### Films that contain titanium: surface energy and mean nearest-neighbour distance from calculation

Using MACE, the surface energy and mean nearest-neighbour distance of the 12 films that contain titanium collected in this table were computed with MACE-MPA-0.

```json
[
  {"crystal": "TiCo(110)", "crystal structure": "CsCl type", "film": "6.2 Å", "surface energy (J/m²)": 1.9, "mean nearest-neighbour distance (Å)": 2.52},
  {"crystal": "Ti3O2(10-11)", "crystal structure": "R-3c", "film": "4.2 Å", "surface energy (J/m²)": 1.6, "mean nearest-neighbour distance (Å)": 1.97},
  {"crystal": "TiTaSi4(010)", "crystal structure": "Amm2", "film": "7.1 Å", "surface energy (J/m²)": 2.1, "mean nearest-neighbour distance (Å)": 2.47},
  {"crystal": "Ti4CN(100)", "crystal structure": "C2/m", "film": "13.4 Å", "surface energy (J/m²)": 2.0, "mean nearest-neighbour distance (Å)": 2.06},
  {"crystal": "TiTaAl4(010)", "crystal structure": "Amm2", "film": "5.9 Å", "surface energy (J/m²)": 1.8, "mean nearest-neighbour distance (Å)": 2.73},
  {"crystal": "TiTa(110)", "crystal structure": "CsCl type", "film": "11.6 Å", "surface energy (J/m²)": 1.8, "mean nearest-neighbour distance (Å)": 2.76},
  {"crystal": "Ti2C(001)", "crystal structure": "Fd-3m", "film": "6.4 Å", "surface energy (J/m²)": 2.2, "mean nearest-neighbour distance (Å)": 2.08},
  {"crystal": "TiMnGa2(110)", "crystal structure": "Pmmm", "film": "4.4 Å", "surface energy (J/m²)": 1.2, "mean nearest-neighbour distance (Å)": 2.61},
  {"crystal": "TiNbC2(11-20)", "crystal structure": "R-3m", "film": "4.6 Å", "surface energy (J/m²)": 3.1, "mean nearest-neighbour distance (Å)": 2.12},
  {"crystal": "TiCoSi(10-10)", "crystal structure": "P-62m", "film": "20.9 Å", "surface energy (J/m²)": 2.7, "mean nearest-neighbour distance (Å)": 2.41},
  {"crystal": "TiFe2O5(001)", "crystal structure": "Cmcm", "film": "10.1 Å", "surface energy (J/m²)": 0.9, "mean nearest-neighbour distance (Å)": 1.91},
  {"crystal": "TiNbCN(11-20)", "crystal structure": "R3m", "film": "9.2 Å", "surface energy (J/m²)": 2.5, "mean nearest-neighbour distance (Å)": 2.09}
]
```

For these entries, knowing the surface energy does not allow the mean nearest-neighbour distance to be judged in any clear way. With 2.76 Å, TiTa(110) shows the largest mean nearest-neighbour distance in the table, while the smallest mean nearest-neighbour distance, 1.91 Å, belongs to TiFe2O5(001).